Films that contain gallium compared by electron affinity, band gap and ionisation energy

Listed below are 14 films that contain gallium with their electron affinity, band gap and ionisation energy, each worked out in VASP with r2SCAN. The structures used here come from an earlier relaxation with PBE.

```json
[
  {"crystal": "ScAlGaN3(010)", "crystal structure": "Imm2", "film": "8.8 Å", "electron affinity (eV)": 2.28, "band gap (eV)": 2.37, "ionisation energy (eV)": 4.65},
  {"crystal": "Ga5As2P3(100)", "crystal structure": "I-4m2", "film": "4.0 Å", "electron affinity (eV)": 3.49, "band gap (eV)": 2.04, "ionisation energy (eV)": 5.53},
  {"crystal": "AlGa2As3(11-20)", "crystal structure": "P3m1", "film": "4.1 Å", "electron affinity (eV)": 3.62, "band gap (eV)": 2.00, "ionisation energy (eV)": 5.62},
  {"crystal": "GaInSbP(11-20)", "crystal structure": "P3m1", "film": "4.3 Å", "electron affinity (eV)": 3.81, "band gap (eV)": 1.65, "ionisation energy (eV)": 5.46},
  {"crystal": "GaInSb2(11-20)", "crystal structure": "P3m1", "film": "9.1 Å", "electron affinity (eV)": 3.84, "band gap (eV)": 1.13, "ionisation energy (eV)": 4.97},
  {"crystal": "AlGa4As5(11-20)", "crystal structure": "R3m", "film": "8.1 Å", "electron affinity (eV)": 3.95, "band gap (eV)": 1.36, "ionisation energy (eV)": 5.31},
  {"crystal": "AlGa2SbAs2(100)", "crystal structure": "I-4m2", "film": "8.4 Å", "electron affinity (eV)": 3.97, "band gap (eV)": 1.06, "ionisation energy (eV)": 5.02},
  {"crystal": "GaBPN(11-20)", "crystal structure": "R3m", "film": "9.6 Å", "electron affinity (eV)": 4.09, "band gap (eV)": 1.18, "ionisation energy (eV)": 5.27},
  {"crystal": "Al4Ga2As3P3(100)", "crystal structure": "–", "film": "8 Å, P at the surface", "electron affinity (eV)": 4.15, "band gap (eV)": 1.53, "ionisation energy (eV)": 5.68},
  {"crystal": "GaN(110)", "crystal structure": "zinc blende", "film": "9.6 Å", "electron affinity (eV)": 4.20, "band gap (eV)": 1.80, "ionisation energy (eV)": 6.00},
  {"crystal": "GaIn5As6(010)", "crystal structure": "Cm", "film": "13.0 Å", "electron affinity (eV)": 4.30, "band gap (eV)": 0.77, "ionisation energy (eV)": 5.07},
  {"crystal": "GaIn4As3P2(100)", "crystal structure": "Imm2", "film": "6.4 Å", "electron affinity (eV)": 4.52, "band gap (eV)": 0.68, "ionisation energy (eV)": 5.20},
  {"crystal": "Al5GaSb6(010)", "crystal structure": "Cm", "film": "6.6 Å", "electron affinity (eV)": 4.80, "band gap (eV)": 0.25, "ionisation energy (eV)": 5.05},
  {"crystal": "LiGaO2(110)", "crystal structure": "P4/mmm", "film": "6.4 Å", "electron affinity (eV)": 4.84, "band gap (eV)": 1.03, "ionisation energy (eV)": 5.87}
]
```

- If you sort the crystals by electron affinity, the band gap generally falls as you go, if not at every single step.
- Not every crystal fits, though. GaN(110) has a larger electron affinity than GaInSb2(11-20) (4.20 eV against 3.84 eV), yet a larger band gap (1.80 eV against 1.13 eV).
- Of all the crystals in the table, LiGaO2(110) has the largest electron affinity at 4.84 eV, while ScAlGaN3(010) has the smallest electron affinity at 2.28 eV.